# Table of defect formation energy and maximum gap near the Fermi level for tellurium vacancies

Here are 18 tellurium vacancies with their defect formation energy and maximum gap near the Fermi level. The values come from PBE+D3(BJ) calculations run in GPAW 26.7.0.

```
crystal       crystal structure                                                                  defect  defect formation energy (eV)  max. gap near the Fermi level (eV)
Mo2TeSe3                   Pmm2                                            Te vacancy, cell of 23 atoms                           2.6                                0.21
WMoTe2S2                   P3m1                              Te vacancy (next to 3 W), cell of 23 atoms                           2.4                                0.20
Ga2TeSe                      Cm                              Te vacancy (site 1 of 3), cell of 35 atoms                           2.1                                0.67
Bi5SbTe9                     Cm                              Te vacancy (site 2 of 6), cell of 29 atoms                           2.0                                0.31
Bi3SbTe6                    R3m                              Te vacancy (site 2 of 6), cell of 29 atoms                           2.0                                0.34
BiSbTe3                  P2_1/m                    Te vacancy (next to 3 Bi and 3 Sb), cell of 29 atoms                           1.9                                0.21
BiSb3Te6                    R3m                              Te vacancy (site 3 of 6), cell of 29 atoms                           1.9                                0.23
GaTe                       C2/m                              Te vacancy (site 3 of 3), cell of 35 atoms                           1.8                                0.56
BiSb3Te4Se2                 R3m                              Te vacancy (site 3 of 4), cell of 29 atoms                           1.7                                0.25
As2Te3                     C2/m                              Te vacancy (site 1 of 3), cell of 29 atoms                           1.7                                0.26
Bi2Sb4Te7Se2                 Cm                              Te vacancy (site 2 of 7), cell of 29 atoms                           1.6                                0.31
W2TeS3                     P3m1                                            Te vacancy, cell of 23 atoms                           1.6                                0.40
BiSb3Te5Se                   Cm                              Te vacancy (site 3 of 5), cell of 29 atoms                           1.6                                0.20
Ga8Te3Se3S2                P3m1                              Te vacancy (site 1 of 3), cell of 47 atoms                           1.5                                0.37
ScSb3Te6                    R3m                              Te vacancy (site 4 of 6), cell of 29 atoms                           1.5                                0.28
Sb2Te2Se                     P1                              Te vacancy (site 1 of 4), cell of 29 atoms                           1.4                                0.24
Sb2As2Te3Se3                 Cm                              Te vacancy (site 2 of 3), cell of 29 atoms                           1.4                                0.28
In4TeSeS2                  P3m1  Te vacancy, −1.5% biaxial strain in the (0001) plane, cell of 31 atoms                           1.1                                0.52
```

Sorting by maximum gap near the Fermi level tells little about defect formation energy. The two look unrelated in this set.

The defects are neutral, and their energies refer to atoms exchanged with the pure elements.